# Crystals that contain gallium: calculated volume per atom and minimum direct gap

The values of volume per atom and minimum direct gap below were calculated, not measured. They cover 13 crystals that contain gallium and were obtained with r2SCAN+SOC in the unnamed code. The formula of each crystal fixes its mean atomic mass. The calculations play no part in it.

<table>
<tr><th>crystal</th><th>mean atomic mass (u)</th><th>volume per atom (Å³)</th><th>minimum direct gap (eV)</th></tr>
<tr><td>K2GaBO4 (F-43m)</td><td>27.8</td><td>13.4</td><td>4.2</td></tr>
<tr><td>GaAlN2 (P4/mmm)</td><td>31.2</td><td>8.8</td><td>2.9</td></tr>
<tr><td>Al3Ga2InN6 (P3m1)</td><td>34.9</td><td>11.5</td><td>1.8</td></tr>
<tr><td>GaCuO2 (R-3m)</td><td>41.3</td><td>10.9</td><td>2.1</td></tr>
<tr><td>LiGaSnS4 (I-4)</td><td>46.2</td><td>23.4</td><td>2.7</td></tr>
<tr><td>Ga3InN4 (P3m1)</td><td>47.5</td><td>12.4</td><td>1.1</td></tr>
<tr><td>GaIn3N4 (Pm)</td><td>58.8</td><td>14.5</td><td>0.3</td></tr>
<tr><td>AlGa3As3P (Pmm2)</td><td>61.5</td><td>22.1</td><td>1.4</td></tr>
<tr><td>GaAlAs2 (P3m1)</td><td>61.6</td><td>22.8</td><td>1.1</td></tr>
<tr><td>Ga3Sb2P (Imm2)</td><td>80.6</td><td>25.7</td><td>0.4</td></tr>
<tr><td>Ga3In2As5 (C2)</td><td>81.3</td><td>24.9</td><td>0.4</td></tr>
<tr><td>GaAuS2 (I-42d)</td><td>82.7</td><td>21.0</td><td>0.2</td></tr>
<tr><td>Ga3Sb2As (Imm2)</td><td>87.9</td><td>26.7</td><td>0.2</td></tr>
</table>

The volume per atom ranges from 8.8 Å³ for GaAlN2 to 26.7 Å³ for Ga3Sb2As. On the whole, the mean atomic mass follows the volume per atom upward. One exception involves K2GaBO4 and GaCuO2. Of the two, K2GaBO4 has the larger volume per atom, 13.4 Å³ to 10.9 Å³. Its mean atomic mass, at 27.8 u, is lower than the 41.3 u of GaCuO2. The 4 crystals that contain nitrogen have a mean volume per atom of 11.8 Å³. The others average 21.2 Å³.